## Band gap and formation energy of crystals of space group Pm that contain phosphorus

The table gives the band gap and formation energy calculated for 13 crystals of space group Pm that contain phosphorus. The calculations were performed with Quantum ESPRESSO at the PBEsol level. The mean atomic mass was obtained from the formula and not from the calculations.

| crystal | band gap (eV) | mean atomic mass (u) | formation energy (eV/atom) |
|---|---|---|---|
| Al3In5Sb6AsP | 0.000 | 93 | −0.11 |
| Ga3In5Sb5P3 | 0.000 | 93 | −0.09 |
| GaIn2SbAsP | 0.000 | 88 | −0.12 |
| AlSb3As3P | 0.000 | 81 | 0.00 |
| AlIn3As3P | 0.294 | 78 | −0.26 |
| Ga3InSbAs2P | 0.000 | 78 | −0.19 |
| AlIn2As2P | 0.379 | 73 | −0.27 |
| Al2GaIn5Sb2P6 | 0.000 | 70 | −0.19 |
| Al4GaIn5As6P4 | 0.559 | 66 | −0.30 |
| GaInP2 | 0.816 | 62 | −0.28 |
| AlGa2In3P6 | 1.090 | 58 | −0.32 |
| Al3Ga4InP8 | 1.426 | 45 | −0.43 |
| Al5GaP6 | 1.452 | 33 | −0.55 |

Averaged over the 6 crystals that contain antimony, the band gap is 0.000 eV. For the rest of the table, the average is 0.859 eV. A tendency for the formation energy to be lower in crystals whose band gap is larger can be seen in the table. This tendency does not hold for GaInP2 and Al4GaIn5As6P4. Although GaInP2 has the larger band gap of the two (0.816 eV against 0.559 eV), its formation energy, −0.28 eV/atom, is higher than that of Al4GaIn5As6P4, −0.30 eV/atom.